This brief covers 12 crystals that contain tantalum. For each, it gives bulk modulus, minimum optical phonon frequency and shear modulus. The values come from PET-OMat-S calculations run in UPET.

<table>
<tr><th>crystal</th><th>bulk modulus (GPa)</th><th>min. optical phonon at Γ (cm⁻¹)</th><th>shear modulus (GPa)</th></tr>
<tr><td>Ta3NbN4 (Imm2)</td><td>337.0</td><td>142</td><td>218.74</td></tr>
<tr><td>Ta2NbW3C6 (Cm)</td><td>322.7</td><td>121</td><td>193.99</td></tr>
<tr><td>Ta3CrMo2N6 (C2/m)</td><td>324.3</td><td>111</td><td>185.83</td></tr>
<tr><td>TaMoSi3Ge (Amm2)</td><td>177.4</td><td>137</td><td>137.81</td></tr>
<tr><td>TaW7 (P2/m)</td><td>281.2</td><td>95</td><td>124.61</td></tr>
<tr><td>HfTaSi4 (F222)</td><td>160.0</td><td>122</td><td>105.93</td></tr>
<tr><td>TaRu2W (Pmmm)</td><td>265.0</td><td>63</td><td>74.96</td></tr>
<tr><td>HfTaSi (P3_212)</td><td>153.8</td><td>59</td><td>73.15</td></tr>
<tr><td>TiTaCo2 (P4/mmm)</td><td>189.9</td><td>111</td><td>61.30</td></tr>
<tr><td>TaNb4P5 (C2/m)</td><td>160.9</td><td>-65</td><td>49.39</td></tr>
<tr><td>Ba2TaAlSe6 (P4/mmm)</td><td>56.8</td><td>-66</td><td>30.40</td></tr>
<tr><td>Ta2O5 (C2/m)</td><td>79.8</td><td>91</td><td>25.37</td></tr>
</table>

Sorting by minimum optical phonon frequency roughly sorts by shear modulus too. The crystals with a higher minimum optical phonon frequency mostly show a higher shear modulus. HfTaSi4 goes against this trend. Its minimum optical phonon frequency is higher than that of Ta3CrMo2N6, 122 cm⁻¹ against 111 cm⁻¹. Yet its shear modulus is lower, 105.93 GPa against 185.83 GPa. Another departure involves TaMoSi3Ge and Ta2NbW3C6. With 137 cm⁻¹, TaMoSi3Ge exceeds the 121 cm⁻¹ of Ta2NbW3C6 in minimum optical phonon frequency. The shear modulus of TaMoSi3Ge still does not follow. At 137.81 GPa, it is lower than the 193.99 GPa of Ta2NbW3C6. By minimum optical phonon frequency, Ta2NbW3C6 and HfTaSi4 are almost equal, at 121 cm⁻¹ and 122 cm⁻¹. By shear modulus, they are not, at 193.99 GPa and 105.93 GPa. The highest minimum optical phonon frequency belongs to Ta3NbN4, at 142 cm⁻¹. The lowest belongs to Ba2TaAlSe6, at -66 cm⁻¹. Read negative phonon frequencies in the table as imaginary frequencies. Their presence means that the structure is not stable in this form.